For 12 crystals that contain nickel, we calculated the degree of spin polarisation near the Fermi level, density of states near the Fermi level and net spin moment per atom with optB88-vdW in SIESTA 5.4.2, and the results are listed in the table. Keep in mind that the structures were not relaxed with the same method: the relaxation was done with PBEsol.

```
crystal     structure  degree of spin polarisation (%)  DOS within 0.2 eV of the Fermi level (states/eV per atom)  net moment per atom (μB)
Ti4NiRu5       P4/mmm                              5.5                                                        0.9                       0.0
Al4CoNiPd2       I4mm                              7.4                                                        0.5                       0.1
MnNiPd2O4        P2/m                             18.2                                                        0.5                       0.5
Mn2ZnNi4Si       R-3m                             23.1                                                        0.6                       1.0
CoNiPd2O4        P2/m                             47.0                                                        0.5                       0.1
Fe3NiN          Pm-3m                             49.9                                                        1.1                       1.6
CoNi2Cu2       I4/mmm                             52.7                                                        0.7                       0.5
CrNiPd2O4        P2/m                             59.3                                                        0.6                       0.5
FeNi2            P2/m                             63.8                                                        0.9                       1.3
AlCo4Ni2Pt       R-3m                             67.6                                                        1.4                       0.8
CoNiCu           Imm2                             74.0                                                        1.2                       0.7
CoNi5            C2/m                             75.7                                                        1.3                       0.8
```

You will see that degree of spin polarisation near the Fermi level and density of states near the Fermi level tend to rise together: where the degree of spin polarisation near the Fermi level is higher, the density of states near the Fermi level is mostly higher as well. The tendency does not hold everywhere. Take CoNiPd2O4 and Ti4NiRu5: CoNiPd2O4 has the higher degree of spin polarisation near the Fermi level, 47.0 % against 5.5 %, but its density of states near the Fermi level of 0.5 states/eV per atom is lower than the 0.9 states/eV per atom of Ti4NiRu5. If we sort the table by degree of spin polarisation near the Fermi level, CoNi5 comes out on top with 75.7 % and Ti4NiRu5 at the bottom with 5.5 %. Calculations of this kind do not show whether all of these crystals can be made. Some of them exist only on paper.